For 11 crystals of space group P3m1, the table gives the lattice thermal conductivity at 300 K and elastic constant C33. The values come from calculations with PBEsol, carried out in VASP. The column of mean atomic masses is taken from the formulas rather than computed.

```
crystal    mean atomic mass (u)  lattice thermal conductivity at 300 K (W/(m K))  C33 (GPa)
Al2InSb3                     89                                            13.06         95
Al2GaSbP2                    51                                            23.77        143
Ga3SbP2                      65                                            20.54        147
InBSbP                       70                                            32.76        206
Al2SbP                       52                                            24.96        137
MgZnO2                       30                                            41.33        175
Ga3AsP2                      58                                            38.21        164
MgZn2O3                      34                                            34.69        225
MgZn3Se4                     67                                            10.98        110
MgCdSeS                      62                                             9.16         81
Si3Ge                        39                                            59.42        201
```

The elastic constant C33 broadly follows the lattice thermal conductivity at 300 K. The tendency does not hold for Al2SbP and Ga3SbP2. Although the lattice thermal conductivity at 300 K is higher for Al2SbP, at 24.96 W/(m K) compared with 20.54 W/(m K), its elastic constant C33 of 137 GPa is lower than the 147 GPa of Ga3SbP2.

A further exception appears when MgZnO2 is compared with InBSbP. Here MgZnO2 shows the higher lattice thermal conductivity at 300 K (41.33 W/(m K) against 32.76 W/(m K)). Yet its elastic constant C33 of 175 GPa is lower than the 206 GPa found for InBSbP. The elastic constant C33 is highest for MgZn2O3 (225 GPa). It is lowest for MgCdSeS (81 GPa).